**Table of outward shift of the neighbours and maximum shift of a host atom for point defects in crystals that contain carbon**

The following 12 point defects in crystals that contain carbon were calculated with PBEsol in Quantum ESPRESSO 7.5, and the table gives their outward shift of the neighbours and maximum shift of a host atom.

```
crystal    crystal structure                                                      defect  mean outward shift of neighbours (Å)  max. shift of a host atom (Å)
Ti5P4C                  R-3m                   P vacancy (site 1 of 2), cell of 29 atoms                                  0.12                          0.144
Sr2Y2P2C               P-6m2                   Y vacancy (3-fold site), cell of 27 atoms                                  0.30                          0.297
Si5Ge4C                 Imm2            C-on-Si antisite (next to 2 C), cell of 30 atoms                                  0.24                          0.584
HfTaC2                  R-3m                         Ta-on-Hf antisite, cell of 28 atoms                                 -0.03                          0.033
Si3Ge3C2                P3m1  Si-on-C antisite (next to 3 Ge and 1 Si), cell of 32 atoms                                  0.23                          0.236
Zr3CN2                 P-3m1                  Zr vacancy (next to 6 N), cell of 23 atoms                                  0.11                          0.111
NbAlWC                P6_3mc                          Al-on-W antisite, cell of 32 atoms                                 -0.02                          0.034
Ti2Nb2CN3               Cmmm                                Ti vacancy, cell of 31 atoms                                  0.05                          0.136
ZrHfAl4C5                R3m                   C vacancy (site 1 of 5), cell of 32 atoms                                  0.14                          0.159
Zr4WC5                  R-3m                  Zr vacancy (site 2 of 2), cell of 29 atoms                                  0.12                          0.121
Zr6AlSiC4              P-6m2                  Zr vacancy (site 1 of 3), cell of 35 atoms                                  0.13                          0.354
Hf3TiC2N2                R3m                  Hf vacancy (site 1 of 3), cell of 31 atoms                                  0.09                          0.108
```

The outward shift of the neighbours ranges from -0.03 Å for the Ta-on-Hf antisite in HfTaC2 to 0.30 Å for the Y vacancy in Sr2Y2P2C. There is a tendency for the outward shift of the neighbours to be larger in crystals whose maximum shift of a host atom is larger, with some exceptions. The Ti vacancy in Ti2Nb2CN3 and the Zr vacancy in Zr3CN2 do not follow this tendency. The Ti vacancy in Ti2Nb2CN3 has the larger maximum shift of a host atom (0.136 Å against 0.111 Å), but its outward shift of the neighbours (0.05 Å) is smaller than that of the Zr vacancy in Zr3CN2 (0.11 Å). The mean outward shift of the neighbours is 0.20 Å over the 3 crystals that contain silicon and 0.10 Å over all other entries.